Calculated values of net spin moment per atom and maximum atomic orbital moment for 8 crystals with the Heusler structure are collected in the table. The calculations used PBEsol+SOC in VASP 6.6.1. The crystal structures were relaxed beforehand with another method, r2SCAN. The mean atomic mass needs no calculation of the crystal, since the formula fixes it.

| crystal | net moment per atom (μB) | max. orbital moment of an atom (μB) | mean atomic mass (u) |
|---|---|---|---|
| MnAlCo2 | 1.006 | 0.01 | 49.9 |
| AlFeCo2 | 1.234 | 0.05 | 50.2 |
| GaFeCo2 | 1.248 | 0.05 | 60.9 |
| Al2CoNi | 0.099 | 0.02 | 42.9 |
| FeCo2Ge | 1.365 | 0.07 | 61.6 |
| Co2ReGe | 0.757 | 0.11 | 94.2 |
| MnCo2Ge | 1.249 | 0.03 | 61.4 |
| TaAlCo2 | 0.484 | 0.06 | 81.4 |

With 1.365 μB, FeCo2Ge has the largest net spin moment per atom in the table, while Al2CoNi has the smallest, 0.099 μB. Comparing the net spin moment per atom with the mean atomic mass row by row gives no clear pattern.